Calculations with PBEsol in VASP gave the mean nearest-neighbour distance, density and formation energy of the 10 crystals that contain silver listed here. The mean atomic mass followed from the formula and was not part of the calculated results.

| crystal | structure | mean nearest-neighbour distance (Å) | mean atomic mass (u) | density (g/cm³) | formation energy (eV/atom) |
|---|---|---|---|---|---|
| Ag3AuSn4 | P2/m | 2.80 | 124.4 | 9.2 | −0.07 |
| In4Ag5Sn | Cm | 2.86 | 111.7 | 8.9 | 0.00 |
| Ag3H2S | Immm | 2.06 | 59.6 | 7.3 | 0.18 |
| Li3Ag3Sn2 | Pmm2 | 2.84 | 72.7 | 7.0 | −0.29 |
| YAgTe2 | P3m1 | 2.81 | 113.0 | 6.2 | −0.88 |
| BaAgF3 | cubic perovskite | 2.43 | 60.4 | 5.6 | −2.34 |
| LiGa2AgO4 | P3m1 | 1.89 | 39.8 | 5.5 | −1.45 |
| CuAg3Sb4S8 | Pm | 2.43 | 70.7 | 5.4 | −0.23 |
| MgAg2GeSe4 | Aem2 | 2.47 | 78.6 | 5.1 | −0.35 |
| Cu3AgCl4 | P-43m | 2.33 | 55.0 | 4.5 | −0.40 |

Crystals with a higher mean atomic mass mostly had a larger mean nearest-neighbour distance as well. Ag3AuSn4 and In4Ag5Sn did not follow this tendency. Ag3AuSn4 had the higher mean atomic mass of the two (124.4 u against 111.7 u), but its mean nearest-neighbour distance of 2.80 Å was smaller than the 2.86 Å of In4Ag5Sn. The largest mean nearest-neighbour distance was found for In4Ag5Sn, at 2.86 Å. The smallest mean nearest-neighbour distance belonged to LiGa2AgO4, at 1.89 Å.